Table of ionisation energy and band gap for films with (11-20) faces

We calculated the ionisation energy and band gap of 8 films with (11-20) faces with r2SCAN, using the unnamed code, and collected the results in this table. The structures used here come from an earlier relaxation with LDA.

```
crystal             crystal structure    film  ionisation energy (eV)  band gap (eV)
MgSiO3(11-20)                     R-3   9.4 Å                    7.00          4.520
Hg2AsI(11-20)                     R3m   4.4 Å                    5.76          2.394
Ga2AsP(11-20)                     R3m   3.9 Å                    5.59          1.939
In4As3N(11-20)                    R3m   4.1 Å                    5.50          1.864
Zr2SN2(11-20)                P6_3/mmc   3.6 Å                    5.45          1.323
MgSnN2(11-20)                     R3m  10.1 Å                    5.08          0.478
Si3Ge3Sn2C2(11-20)                R3m   3.7 Å                    4.70          0.301
MgSnTeS(11-20)                    R3m  18.3 Å                    4.19          0.644
```

The ionisation energy and the band gap mostly move together, so a higher ionisation energy usually means a larger band gap. Compare MgSnN2(11-20) with MgSnTeS(11-20). Although the ionisation energy of MgSnN2(11-20) is higher (5.08 eV against 4.19 eV), its band gap is smaller, at 0.478 eV against 0.644 eV. Among these, MgSiO3(11-20) has the largest band gap (4.520 eV) and Si3Ge3Sn2C2(11-20) has the smallest band gap (0.301 eV).